## Point defects in crystals that contain nitrogen: distance to the site's neighbours and density of states near the Fermi level from calculation

For 8 point defects in crystals that contain nitrogen, the distance to the site's neighbours and density of states near the Fermi level were calculated with PBEsol in Quantum ESPRESSO 7.5, and the table gathers the results.

| crystal | crystal structure | defect | mean distance to neighbours (Å) | DOS within 0.4 eV of the Fermi level (states/eV per atom) |
|---|---|---|---|---|
| ZrHf2CN2 | I4mm | 25% Ti | 2.24 | 0.28 |
| Hf4CN3 | Cmmm | 16.7% B | 2.29 | 0.23 |
| Zr2HfN3 | P-6m2 | 25% W | 2.20 | 0.30 |
| Ga3AsN2 | P3m1 | Si-doped, cell of 24 atoms | 2.28 | 0.11 |
| Hf6C5N | C2/m | 16.7% Zr | 2.31 | 0.15 |
| HfTiN2 | P4/mmm | O-doped, cell of 32 atoms | 2.31 | 0.38 |
| MoN | P6_3/mmc | Fe-doped, cell of 32 atoms | 2.14 | 0.42 |
| WN | P6_3/mmc | 25% Bi | 2.79 | 0.35 |

- Across the table, densities of states near the Fermi level run from 0.11 states/eV per atom for Si-doped Ga3AsN2 to 0.42 states/eV per atom for Fe-doped MoN.
- There is no obvious trend linking density of states near the Fermi level to distance to the site's neighbours among these crystals.
- Averaged over the 3 crystals that contain carbon, the density of states near the Fermi level comes to 0.22 states/eV per atom. For the others it is 0.31 states/eV per atom.